r2SCAN calculations performed in VASP 6.6.1 provide the volume per atom, density and formation energy of the 19 crystals of three elements collected here. The mean atomic mass is included for reference. It is derived from the formula rather than from the calculations.

```
crystal           volume per atom (Å³)  density (g/cm³)  formation energy (eV/atom)  mean atomic mass (u)
CrHO2 (Cmcm)                       8.4            4.194                       -1.90                    21
TiSi3O8 (Immm)                     8.5            4.252                       -2.95                    22
Si2GeN4 (spinel)                   8.8            4.976                       -0.85                    26
ZnGa2Se4 (I-4)                    24.2            5.107                       -0.77                    74
SiGe5C4 (Cm)                      13.3            5.504                        0.35                    44
W3MoO12 (Amm2)                    14.0            6.206                       -2.25                    52
LuVO4 (I4_1/amd)                  12.8            6.248                       -3.28                    48
Zr6CO (P312)                      18.6            6.411                       -1.04                    72
Ga2InN3 (C222_1)                  12.7            6.450                       -0.45                    49
In6AsN5 (P31m)                    17.3            6.671                       -0.09                    69
TaTlS3 (Pnma)                     23.8            6.732                       -0.96                    96
Cu6Sb3As (R-3m)                   19.9            6.846                        0.21                    82
Al2NiRu (P4/mmm)                  12.6            7.050                       -0.75                    53
Cd2NF (P-3m1)                     14.7            7.265                       -0.54                    64
NbWSi4 (Cmme)                     14.0            7.698                       -0.37                    65
TaNb6N7 (R-3)                     10.8            9.206                       -1.16                    60
Cu2AgBi (F-43m)                   17.8           10.354                        0.38                   111
PtRhMo6 (P4/mmm)                  15.3           11.854                        0.01                   109
Ta5NbC3 (Cm)                      13.9           13.736                       -0.71                   115
```

A higher mean atomic mass is, for most entries, accompanied by a larger volume per atom. Compared with Zr6CO, Ta5NbC3 combines a higher mean atomic mass (115 u versus 72 u) with a smaller volume per atom (13.9 Å³ versus 18.6 Å³), contrary to the tendency stated above. The volume per atom ranges from 8.4 Å³ for CrHO2 to 24.2 Å³ for ZnGa2Se4. The 4 crystals that contain silicon have a mean volume per atom of 11.2 Å³, compared with 15.8 Å³ for the others.